Results for point defects in crystals that contain magnesium: change in volume per atom, density of states near the Fermi level and distance to the site's neighbours

Below are 9 point defects in crystals that contain magnesium with their change in volume per atom, density of states near the Fermi level and distance to the site's neighbours. All values come from PBEsol calculations run in VASP.

| crystal | crystal structure | defect | change in volume (%) | DOS within 0.4 eV of the Fermi level (states/eV per atom) | mean distance to neighbours (Å) |
|---|---|---|---|---|---|
| MgSnSb2 | R3m | 14.3% Cu | −2.372 | 0.274 | 2.50 |
| MgAl | P2/m | 5.56% Li | −0.493 | 0.415 | 3.06 |
| Mg6SnAs | Amm2 | 4.17% Ag | −1.085 | 0.354 | 3.10 |
| Mg3Bi | Cu3Au type | 25% Cd | −2.581 | 0.414 | 3.11 |
| Mg5Pb | P-62m | In-doped, cell of 36 atoms | 0.074 | 0.419 | 3.22 |
| MgAuSb | I-4m2 | Si-doped, −2% biaxial strain in the (001) plane, cell of 24 atoms | −1.949 | 0.135 | 2.57 |
| MgCuSi | P-62m | 11.1% Mn | −2.490 | 0.370 | 2.89 |
| Mg3AlPt2 | Fd-3m | Au-doped, cell of 24 atoms | 0.883 | 0.364 | 2.84 |
| MgCuSb | half-Heusler | Cd-doped, cell of 24 atoms | 4.074 | 0.165 | 2.84 |

The distance to the site's neighbours and the density of states near the Fermi level tend to rise together: where the distance to the site's neighbours is larger, the density of states near the Fermi level is usually higher. An exception appears with Mg6SnAs with 4.17% Ag, whose distance to the site's neighbours of 3.10 Å exceeds that of MgCuSi with 11.1% Mn (2.89 Å). Its density of states near the Fermi level, 0.354 states/eV per atom, is nevertheless lower than that of MgCuSi with 11.1% Mn, 0.370 states/eV per atom. The density of states near the Fermi level is highest for In-doped Mg5Pb and lowest for Si-doped MgAuSb, with values of 0.419 states/eV per atom and 0.135 states/eV per atom. The 3 crystals that contain antimony have a mean density of states near the Fermi level of 0.191 states/eV per atom, the others one of 0.389 states/eV per atom.